**Calculated formation energy, mean nearest-neighbour distance and density of crystals that contain yttrium**

For 12 crystals that contain yttrium, I calculated the formation energy, mean nearest-neighbour distance and density with PBE in GPAW 26.7.0. The results are in the table below.

\begin{tabular}{lrrrr}
\hline
crystal & structure & formation energy (eV/atom) & mean nearest-neighbour distance (Å) & density (g/cm³) \\
\hline
Y2Cl3 & C2/m & -1.918 & 2.736 & 3.5 \\
YMgGe & Cmcm & -0.578 & 2.871 & 4.6 \\
YSc4AlN6 & Cm & -1.664 & 2.212 & 4.6 \\
Y2HgP2Br2 & R3m & -1.134 & 2.715 & 4.7 \\
Y2Ti2O7 & Fd-3m & -3.329 & 2.033 & 4.9 \\
Y2In & P6\_3/mmc & -0.409 & 3.202 & 5.7 \\
Y2ZnCu & Heusler & -0.300 & 3.056 & 5.8 \\
LuY & CsCl type & 0.122 & 3.435 & 7.0 \\
YMn2Ge2C & P4/mmm & -0.374 & 2.254 & 7.0 \\
LaYCo6Sn4 & P6/mmm & -0.138 & 2.662 & 8.2 \\
YCo6Ge6 & P6/mmm & -0.338 & 2.468 & 8.2 \\
YHfNi4 & F-43m & -0.412 & 2.630 & 9.5 \\
\hline
\end{tabular}

The highest formation energy belongs to LuY (0.122 eV/atom), and the lowest formation energy to Y2Ti2O7 (−3.329 eV/atom). There is a general tendency for the density to be higher where the formation energy is higher. For Y2ZnCu and YHfNi4 the tendency is reversed. The formation energy is −0.300 eV/atom for Y2ZnCu and −0.412 eV/atom for YHfNi4, while the density is 5.8 g/cm³ and 9.5 g/cm³, so that the density of Y2ZnCu is lower despite its higher formation energy. A further exception concerns YMgGe and Y2Ti2O7: YMgGe has the higher formation energy of the two (−0.578 eV/atom against −3.329 eV/atom), yet its density is lower than that of Y2Ti2O7 (4.6 g/cm³ against 4.9 g/cm³). For Y2In and YHfNi4, the formation energy hardly differs (−0.409 eV/atom against −0.412 eV/atom), while the density differs clearly (5.7 g/cm³ against 9.5 g/cm³).